**A table of densities of states near the Fermi level for crystals of space group P6_3/mmc that contain tin**

For this exercise we took 8 crystals of space group P6_3/mmc that contain tin and calculated their densities of states near the Fermi level with WC, using FLEUR. The results are in the table. The structures used here came from an earlier relaxation with PBEsol. The mean atomic mass in the table was not a result of the calculations. It followed directly from the chemical formula.

```
crystal  mean atomic mass (u)  DOS within 0.2 eV of the Fermi level (states/eV per atom)
Ti3Sn                   65.58                                                       1.03
Mo3Sn                  101.64                                                       0.65
Nb2SnC                  79.13                                                       0.44
Mn2Sn                   76.20                                                       0.82
CuSn3                  104.92                                                       0.57
Hf2SnC                 121.93                                                       0.37
Sn                     118.71                                                       0.05
Fe3Sn                   71.56                                                       0.64
```

The density of states near the Fermi level was highest for Ti3Sn at 1.03 states/eV per atom and lowest for Sn at 0.05 states/eV per atom. As a rule, a higher density of states near the Fermi level went along with a lower mean atomic mass in this table. The rule was a tendency, and it had exceptions. The trend breaks for Mo3Sn and Nb2SnC. Although the density of states near the Fermi level of Mo3Sn is higher (0.65 states/eV per atom, compared with 0.44 states/eV per atom for Nb2SnC), the mean atomic mass of Mo3Sn is higher (101.64 u, compared with 79.13 u).